Computed substitution energy, distance to the site's neighbours and change in volume per atom of strontium-doped crystals

In this experiment 10 strontium-doped crystals were calculated with MACE-MPA-0 in MACE, and their substitution energy, distance to the site's neighbours and change in volume per atom are set out below.

| crystal | crystal structure | defect | substitution energy (eV) | mean distance to neighbours (Å) | change in volume (%) |
|---|---|---|---|---|---|
| Sc2AlInN4 | P2/m | Sr-doped, −0.5% biaxial strain in the (001) plane, cell of 32 atoms | 4.8 | 2.3332 | 1.9 |
| Y3ScCu4 | Im-3m | Sr-doped, cell of 32 atoms | 0.5 | 3.2182 | 2.2 |
| Th5Bi3 | P6_3/mcm | Sr-doped, cell of 32 atoms | 0.5 | 3.3558 | 0.4 |
| EuB6 | Pm-3m | Sr-doped, cell of 28 atoms | 0.2 | 3.0658 | 0.6 |
| Ba3Zr2HfO9 | P-3m1 | Sr-doped, cell of 30 atoms | 0.1 | 2.9729 | -0.7 |
| Ba3Hf2SnO9 | P4/mmm | Sr-doped, cell of 30 atoms | 0.0 | 2.9378 | -0.8 |
| K3LiGe4 | Pnma | Sr-doped, cell of 32 atoms | -0.2 | 3.8340 | -1.3 |
| BaB6 | Pm-3m | Sr-doped, cell of 28 atoms | -0.2 | 3.1130 | -1.2 |
| YB6 | Pm-3m | Sr-doped, cell of 56 atoms | -0.3 | 3.0429 | 0.7 |
| CsOs2O6 | Fd-3m | Sr-doped, cell of 36 atoms | -1.6 | 2.9243 | -1.8 |

The largest change in volume per atom belongs to Sr-doped Y3ScCu4 (2.2 %) and the smallest to Sr-doped CsOs2O6 (-1.8 %). The change in volume per atom and the substitution energy broadly go together: crystals whose change in volume per atom is larger mostly have a higher substitution energy. Sr-doped YB6 and Sr-doped Ba3Zr2HfO9 do not fit the pattern. With 0.7 %, Sr-doped YB6 has a larger change in volume per atom than Sr-doped Ba3Zr2HfO9 with -0.7 %, yet the substitution energy of Sr-doped YB6 (-0.3 eV) is lower than that of Sr-doped Ba3Zr2HfO9 (0.1 eV). A mean change in volume per atom of -1.1 % is found for the 3 crystals that contain oxygen, and of 0.5 % for the rest.